Calculated values of the Fermi velocity, mean nearest-neighbour distance, density and density of states near the Fermi level for 10 crystals that contain molybdenum are summarized below. The calculations used PBEsol as implemented in Quantum ESPRESSO.

<table>
<tr><th>crystal</th><th>structure</th><th>mean Fermi velocity (×10⁵ m/s)</th><th>mean nearest-neighbour distance (Å)</th><th>density (g/cm³)</th><th>DOS within 0.2 eV of the Fermi level (states/eV per atom)</th></tr>
<tr><td>WMoN2</td><td>P-3m1</td><td>7.447</td><td>2.16</td><td>12.961</td><td>0.431</td></tr>
<tr><td>VWMoC</td><td>P3m1</td><td>2.687</td><td>2.32</td><td>11.130</td><td>0.968</td></tr>
<tr><td>NbMoAs2</td><td>P-3m1</td><td>4.235</td><td>2.56</td><td>8.551</td><td>0.450</td></tr>
<tr><td>MoSb</td><td>NiAs type</td><td>3.910</td><td>2.70</td><td>8.675</td><td>0.678</td></tr>
<tr><td>RhMo</td><td>WC type</td><td>4.931</td><td>2.71</td><td>11.550</td><td>0.928</td></tr>
<tr><td>WMo3</td><td>R-3m</td><td>7.627</td><td>2.71</td><td>12.721</td><td>0.572</td></tr>
<tr><td>PtIrWMo</td><td>Pmmm</td><td>4.863</td><td>2.72</td><td>18.764</td><td>0.606</td></tr>
<tr><td>TaWMo</td><td>I4mm</td><td>8.271</td><td>2.73</td><td>15.860</td><td>0.377</td></tr>
<tr><td>Nb2WMo</td><td>Cmmm</td><td>6.968</td><td>2.76</td><td>11.810</td><td>0.610</td></tr>
<tr><td>TaNbMo2</td><td>Heusler</td><td>8.009</td><td>2.76</td><td>11.885</td><td>0.588</td></tr>
</table>

In general, the density of states near the Fermi level is lower where the Fermi velocity is higher, with some exceptions. Compared with NbMoAs2, Nb2WMo has a higher Fermi velocity (6.968 ×10⁵ m/s versus 4.235 ×10⁵ m/s) but a density of states near the Fermi level that is higher (0.610 states/eV per atom versus 0.450 states/eV per atom), contrary to the general tendency. The same kind of deviation appears for TaNbMo2 relative to WMoN2, since TaNbMo2 combines a higher Fermi velocity (8.009 ×10⁵ m/s, compared with 7.447 ×10⁵ m/s) with a higher density of states near the Fermi level (0.588 states/eV per atom, compared with 0.431 states/eV per atom). For RhMo and PtIrWMo, the Fermi velocity is nearly the same, 4.931 ×10⁵ m/s and 4.863 ×10⁵ m/s, whereas the density of states near the Fermi level differs clearly, 0.928 states/eV per atom compared with 0.606 states/eV per atom.